Computed data for crystals that contain gallium: effective electron mass and band gap

For 13 crystals that contain gallium, the table gives the effective electron mass and band gap as calculated with r2SCAN+rVV10 in VASP. All crystal structures were relaxed beforehand with PBE+D3(BJ).

| crystal | structure | electron mass (mₑ) | band gap (eV) |
|---|---|---|---|
| GaS | P6_3/mmc | 0.583 | 1.795 |
| GaS | P-6m2 | 0.490 | 1.802 |
| GaS | P6_3mc | 0.483 | 1.798 |
| Al2Ga2Te2SeS | P3m1 | 0.383 | 1.004 |
| Al2GaBN4 | Cm | 0.379 | 3.421 |
| GaBP2 | R3m | 0.309 | 0.542 |
| GaBPN | P-6m2 | 0.245 | 1.052 |
| GaInS2 | P6_3mc | 0.187 | 1.400 |
| GaInS2 | R3m | 0.184 | 1.350 |
| GaIn3Se2S2 | P3m1 | 0.135 | 0.959 |
| GaTlS2 | P-6m2 | 0.126 | 0.579 |
| Ga3InTe2Se2 | P3m1 | 0.109 | 0.642 |
| GaIn3Te2Se2 | P3m1 | 0.086 | 0.572 |

- The effective electron mass ranges from 0.086 mₑ for GaIn3Te2Se2 to 0.583 mₑ for GaS (P6_3/mmc).
- The crystals with a larger effective electron mass mostly also have a larger band gap.
- One exception is GaBP2, whose effective electron mass (0.309 mₑ) is larger than that of GaIn3Se2S2 (0.135 mₑ) while its band gap (0.542 eV) is smaller than that of GaIn3Se2S2 (0.959 eV).
- Crystals that contain indium (5 in the table) average 0.140 mₑ in effective electron mass, the others 0.375 mₑ.
- For Al2Ga2Te2SeS and Al2GaBN4, the effective electron mass is almost the same (0.383 mₑ, 0.379 mₑ), while the band gap differs clearly (1.004 eV, 3.421 eV).